Maximum gap near the Fermi level, maximum atomic spin moment and substitution energy of boron-doped crystals that contain nitrogen

Below are the maximum gap near the Fermi level, maximum atomic spin moment and substitution energy of 8 boron-doped crystals that contain nitrogen. They come from PBEsol calculations in VASP 6.6.1.

<table>
<tr><th>crystal</th><th>crystal structure</th><th>defect</th><th>max. gap near the Fermi level (eV)</th><th>max. spin moment of an atom (μB)</th><th>substitution energy (eV)</th></tr>
<tr><td>Si2GeN4</td><td>I-42d</td><td>B-doped, cell of 28 atoms</td><td>3.1</td><td>0.09</td><td>2.5</td></tr>
<tr><td>Si2N2O</td><td>Cmc2_1</td><td>B-doped, cell of 30 atoms</td><td>4.8</td><td>0.17</td><td>3.0</td></tr>
<tr><td>CaGeN2</td><td>I-42d</td><td>B-doped, cell of 32 atoms</td><td>2.8</td><td>0.10</td><td>1.0</td></tr>
<tr><td>Mg2SiGeN4</td><td>P2_1</td><td>B-doped, cell of 32 atoms</td><td>3.1</td><td>0.17</td><td>3.7</td></tr>
<tr><td>SiGeN2O</td><td>P2_1</td><td>B-doped, cell of 30 atoms</td><td>3.5</td><td>0.25</td><td>3.0</td></tr>
<tr><td>Si3Ge3N8</td><td>Imm2</td><td>B-doped, cell of 28 atoms</td><td>1.5</td><td>0.18</td><td>1.3</td></tr>
<tr><td>Ge3N4</td><td>I-43d</td><td>B-doped, cell of 28 atoms</td><td>1.9</td><td>0.07</td><td>0.2</td></tr>
<tr><td>Ge2SiN4</td><td>I-42d</td><td>B-doped, cell of 28 atoms</td><td>2.6</td><td>0.08</td><td>0.3</td></tr>
</table>

- A trend links the two properties. When the maximum atomic spin moment is larger, the substitution energy is usually higher as well.
- An exception is B-doped SiGeN2O. Its maximum atomic spin moment of 0.25 μB is larger than the 0.17 μB of B-doped Mg2SiGeN4. Its substitution energy of 3.0 eV is lower than the 3.7 eV of B-doped Mg2SiGeN4.
- The maximum atomic spin moment is largest for B-doped SiGeN2O, at 0.25 μB, and smallest for B-doped Ge3N4, at 0.07 μB.

Defect energies are for neutral defects, with atoms exchanged with the pure elements.